### Computed electron affinity and band gap of films with (100) faces that contain oxygen

For 7 films with (100) faces that contain oxygen we computed the electron affinity and band gap at the PBEsol level in CP2K 2026.2. The results are given in the following table. The crystal structures used here had been relaxed beforehand with PBE.

```
crystal,crystal structure,film,electron affinity (eV),band gap (eV)
PbSbClO2(100),Cmcm,8.5 Å,4.6,1.3
TaVO5(100),Pmn2_1,7.5 Å,5.1,1.9
YNbO4(100),P2_1,15.6 Å,4.1,2.8
Mg5ZnO6(100),C2/m,6.4 Å,2.3,2.9
NaTaO3(100),Cmcm,10.8 Å,3.6,3.5
MgSiO3(100),C2/m,6.3 Å,3.0,4.7
SiO2(100),P2_1,4.4 Å,3.1,5.3
```

There is a tendency for a larger band gap to come with a smaller electron affinity, with some exceptions. The trend does not hold for SiO2(100) and Mg5ZnO6(100). The band gap is 5.3 eV for SiO2(100) and 2.9 eV for Mg5ZnO6(100), while the electron affinity is 3.1 eV for SiO2(100), which is larger than the 2.3 eV of Mg5ZnO6(100). Looking at the electron affinity, TaVO5(100) comes out on top with 5.1 eV, and Mg5ZnO6(100) comes last with 2.3 eV.